The table lists the electron affinity and band gap of 11 films that contain indium, calculated with HSEsol in the unnamed code. The calculations used crystal structures relaxed with PBE.

| crystal | crystal structure | film | electron affinity (eV) | band gap (eV) |
|---|---|---|---|---|
| AlInO3(11-20) | R3m | 9.8 Å | 4.02 | 2.705 |
| ScAlIn2N4(010) | Cm | 3.4 Å | 2.98 | 2.643 |
| YScIn2N4(11-20) | – | 7 Å, Y at the surface | 2.69 | 2.064 |
| AlInCu2O4(11-20) | P-3m1 | 4.7 Å | 3.84 | 1.467 |
| GaIn2Sb2As(010) | Cm | 9.0 Å | 3.75 | 1.343 |
| GaInAs2(11-20) | R3m | 10.6 Å | 4.02 | 1.270 |
| Al2Ga2InSb5(11-20) | R3m | 8.9 Å | 3.84 | 1.242 |
| AlGa2In2As5(11-20) | R3m | 6.3 Å | 4.53 | 0.948 |
| AlIn4Sb3As2(11-20) | R3m | 6.8 Å | 4.37 | 0.793 |
| InAs(110) | zinc blende | 19.6 Å | 4.51 | 0.720 |
| InMo3Te3(0001) | P6_3/m | 9.2 Å | 4.38 | 0.452 |

The band gap and the electron affinity tend to change in opposite directions: crystals with a larger band gap mostly have a smaller electron affinity. One exception is AlInO3(11-20). Its band gap is larger than that of GaIn2Sb2As(010) (2.705 eV against 1.343 eV), but its electron affinity, 4.02 eV, is larger than that of GaIn2Sb2As(010), 3.75 eV. AlGa2In2As5(11-20) and InMo3Te3(0001) also deviate from the trend: AlGa2In2As5(11-20) has the larger band gap (0.948 eV against 0.452 eV), but its electron affinity is larger (4.53 eV against 4.38 eV). Of all crystals in the table, AlInO3(11-20) has the largest band gap, at 2.705 eV. InMo3Te3(0001) has the smallest, at 0.452 eV. Separating the 5 crystals that contain arsenic from the others gives mean band gaps of 1.015 eV and 1.762 eV, respectively.